## Results for films with (11-20) faces that contain selenium: minimum direct gap and electron affinity

I ran LDA calculations in VASP 6.6.1 for 11 films with (11-20) faces that contain selenium, and the table gives the resulting minimum direct gap and electron affinity. The geometries used here come from an earlier relaxation with PBE.

```json
[
  {"crystal": "LiGaSe2(11-20)", "crystal structure": "R3m", "film": "8.1 Å", "minimum direct gap (eV)": 1.2, "electron affinity (eV)": 4.74},
  {"crystal": "ZnHgSe2(11-20)", "crystal structure": "P3m1", "film": "8.5 Å", "minimum direct gap (eV)": 1.1, "electron affinity (eV)": 4.81},
  {"crystal": "BeCdTeSe(11-20)", "crystal structure": "P3m1", "film": "12.5 Å", "minimum direct gap (eV)": 1.4, "electron affinity (eV)": 4.30},
  {"crystal": "ZnCd2SeS2(11-20)", "crystal structure": "P3m1", "film": "8.3 Å", "minimum direct gap (eV)": 1.5, "electron affinity (eV)": 4.62},
  {"crystal": "BeSe(11-20)", "crystal structure": "wurtzite", "film": "7.3 Å", "minimum direct gap (eV)": 3.1, "electron affinity (eV)": 3.31},
  {"crystal": "Cd3SeS2(11-20)", "crystal structure": "P3m1", "film": "6.4 Å", "minimum direct gap (eV)": 1.5, "electron affinity (eV)": 4.54},
  {"crystal": "HgCdSe2(11-20)", "crystal structure": "P3m1", "film": "6.6 Å", "minimum direct gap (eV)": 1.2, "electron affinity (eV)": 4.71},
  {"crystal": "Pb2SeS(11-20)", "crystal structure": "R-3m", "film": "4.3 Å", "minimum direct gap (eV)": 1.8, "electron affinity (eV)": 3.50},
  {"crystal": "ZnCdTeSe(11-20)", "crystal structure": "R3m", "film": "19.7 Å", "minimum direct gap (eV)": 0.8, "electron affinity (eV)": 4.76},
  {"crystal": "Pb3SeS2(11-20)", "crystal structure": "P-3m1", "film": "8.6 Å", "minimum direct gap (eV)": 1.3, "electron affinity (eV)": 3.72},
  {"crystal": "SnPbSe2(11-20)", "crystal structure": "R-3m", "film": "8.7 Å", "minimum direct gap (eV)": 0.9, "electron affinity (eV)": 4.03}
]
```

BeSe(11-20) shows the smallest electron affinity (3.31 eV), and ZnHgSe2(11-20) the largest (4.81 eV). Crystals with a larger electron affinity tend to have a smaller minimum direct gap, although the trend is not strict. This does not hold for ZnCd2SeS2(11-20) and SnPbSe2(11-20). Although the electron affinity of ZnCd2SeS2(11-20) is larger (4.62 eV compared with 4.03 eV), its minimum direct gap is larger (1.5 eV compared with 0.9 eV).